This table contains 13 crystals of space group P2_12_12. Their formation energy, lattice parameter b and lattice parameter a were computed in VASP with PBE+U. The values of mean atomic mass were obtained from the formula, not from the calculations.

```
crystal     formation energy (eV/atom)  b (Å)  mean atomic mass (u)  a (Å)
NiGe2Pb2O7                       -1.78  8.509                 60.86  8.209
Na2CrGeO5                        -2.06  6.818                 27.84  6.496
La2Mn2SiO7                       -3.11  7.960                 43.98  7.956
NiCu6O4                          -0.60  7.241                 45.82  6.730
K2Ti2MnO7                        -2.67  8.760                 28.41  8.375
K2NiAs2O7                        -1.85  8.509                 33.23  8.247
Ba2NiSi2O7                       -3.05  8.395                 41.79  8.218
K2VS2O7                          -1.85  8.976                 25.44  8.179
Ba2NiGe2O7                       -2.47  8.576                 49.22  8.398
Rb2V2NiO7                        -2.23  8.788                 36.96  8.569
Sr2NiGe2O7                       -2.47  8.402                 40.93  8.172
K2NiP2O7                         -2.49  8.200                 25.90  7.905
Rb2NiAs2O7                       -1.84  8.553                 40.96  8.321
```

The largest lattice parameter a in the table is found for Rb2V2NiO7 (8.569 Å), the smallest for Na2CrGeO5 (6.496 Å). Crystals with a larger lattice parameter a tend to have a larger lattice parameter b as well. One exception is given by Rb2NiAs2O7, whose lattice parameter a (8.321 Å) is larger than that of K2VS2O7 (8.179 Å) while its lattice parameter b (8.553 Å) is smaller than that of K2VS2O7 (8.976 Å).